The values in this table were calculated, not taken from elsewhere: Debye temperature, elastic constant C12, elastic constant C44 and mean nearest-neighbour distance for 13 crystals of space group P4/mmm, from MACE-MPA-0 runs in MACE 0.3.16. These results said nothing about whether each crystal can actually be made. Some of them exist only on paper.

```
crystal    elastic Debye temperature (K)  C12 (GPa)  C44 (GPa)  mean nearest-neighbour distance (Å)
TaCoRu2                              407        194      152.8                               2.6994
FePdPt2                              332        184      114.3                               2.7610
TiCu2W                               321        127       98.4                               2.7138
AgRh3                                345         78       77.9                               2.6940
Ti2Al5Ru                             464        130       65.4                               2.6988
CsYHf2O6                             439        103       62.2                               2.2181
Re2MoO9                              588         39       59.3                               1.8952
ScPb2AsO6                            404        101       53.4                               2.1024
Hf2VRu                               296         83       52.8                               2.8253
CaTiSO2                              619        115       44.4                               2.2061
YTiSO2                               448        147       24.5                               2.1986
ZrGeN2                               398         96       17.0                               2.2731
GaInTe2                              188         37       15.5                               3.0452
```

- Crystals with a larger mean nearest-neighbour distance mostly had a lower Debye temperature.
- This did not hold for Ti2Al5Ru compared with ScPb2AsO6. With a larger mean nearest-neighbour distance of 2.6988 Å against 2.1024 Å, Ti2Al5Ru still had a higher Debye temperature, 464 K against 404 K.
- For the 5 crystals that contain oxygen, the Debye temperature averaged 500 K, compared with 344 K for the remaining ones.
- Similar mean nearest-neighbour distance did not mean similar Debye temperature here: CsYHf2O6 and CaTiSO2 had 2.2181 Å and 2.2061 Å, but 439 K and 619 K.